For 9 crystals of space group Imm2 that contain nitrogen, the densities of states near the Fermi level given here come from LDA calculations run in SIESTA. Before these calculations, all structures had been relaxed with r2SCAN. The mean atomic mass needs no calculation of the crystal and is derived from the formula alone.

\begin{tabular}{lrr}
\hline
crystal & mean atomic mass (u) & DOS within 0.2 eV of the Fermi level (states/eV per atom) \\
\hline
Ti2VMoN2 & 45.11 & 0.720 \\
Nb2CrCN2 & 46.31 & 0.485 \\
Ti2NbMoN2 & 52.10 & 0.873 \\
HfTi2CN2 & 52.37 & 0.369 \\
Ti2RuMoN2 & 53.46 & 0.394 \\
Zr3HfNbN5 & 61.51 & 0.356 \\
Ga5As4N & 66.23 & 0.021 \\
ZrTaNbN3 & 67.85 & 0.344 \\
Ga5Sb4N & 84.97 & 0.088 \\
\hline
\end{tabular}

The density of states near the Fermi level tends to run against the mean atomic mass: a higher mean atomic mass usually comes with a lower density of states near the Fermi level. Compare Ti2NbMoN2 with Ti2VMoN2: the mean atomic mass is 52.10 u against 45.11 u, while the density of states near the Fermi level is 0.873 states/eV per atom against 0.720 states/eV per atom, so the density of states near the Fermi level of Ti2NbMoN2 is higher despite its higher mean atomic mass. For the 3 crystals that contain molybdenum, the mean density of states near the Fermi level comes to 0.662 states/eV per atom, while the other crystals give 0.277 states/eV per atom.